**Summary of defect formation energy, maximum shift of a host atom and outward shift of the neighbours for point defects in crystals that contain selenium**

The defect formation energy, maximum shift of a host atom and outward shift of the neighbours of 13 point defects in crystals that contain selenium were calculated with SevenNet 0.13.0 at the SevenNet-0 level and are collected in the table.

| crystal | crystal structure | defect | defect formation energy (eV) | max. shift of a host atom (Å) | mean outward shift of neighbours (Å) |
|---|---|---|---|---|---|
| Zn2SeS | P-4m2 | S vacancy, cell of 31 atoms | 3.7 | 0.92 | -0.131 |
| In2Se3 | P6_1 | Se vacancy (site 3 of 3), cell of 29 atoms | 0.4 | 0.80 | -0.121 |
| InCuSeS | Pmm2 | Se vacancy, cell of 31 atoms | 1.7 | 0.56 | 0.016 |
| Na6GeSe | P-6m2 | Na vacancy (9-fold site), cell of 23 atoms | 0.8 | 0.50 | -0.291 |
| NiSe | NiAs type | Se vacancy, cell of 31 atoms | 0.5 | 0.34 | 0.300 |
| Li8SeS3 | Pm-3m | S vacancy, cell of 47 atoms | 3.7 | 0.33 | 0.330 |
| ZnCd5Se3S3 | P3m1 | Cd vacancy (site 2 of 5), cell of 35 atoms | 2.8 | 0.31 | -0.249 |
| Zn3Hg2Se5 | R3m | Zn-on-Hg antisite (site 2 of 2), cell of 30 atoms | -1.1 | 0.21 | -0.173 |
| CdHg2Te2Se | P3m1 | Te-on-Se antisite, cell of 24 atoms | 0.2 | 0.13 | 0.109 |
| Mg2HgTe2Se | I-4m2 | Hg-on-Mg antisite, +2.4% biaxial strain in the (001) plane, cell of 30 atoms | 1.7 | 0.11 | 0.099 |
| PbSe | rock salt | Se vacancy, cell of 31 atoms | 0.3 | 0.10 | 0.099 |
| Pb6Te2Se3S | P3m1 | S-on-Se antisite (site 1 of 3), cell of 48 atoms | 0.1 | 0.07 | -0.062 |
| Li2ZnSeO | P4/mmm | Zn-on-Li antisite, cell of 40 atoms | 1.8 | 0.06 | -0.007 |

- The values give no clear sign that maximum shift of a host atom and outward shift of the neighbours are connected in this set.
- The outward shift of the neighbours ranges from -0.291 Å for the Na vacancy in Na6GeSe to 0.330 Å for the S vacancy in Li8SeS3.
- The mean outward shift of the neighbours is -0.140 Å for the 4 crystals that contain zinc and 0.053 Å for the others.

All defects are neutral, with energies given for atoms exchanged with the pure elements.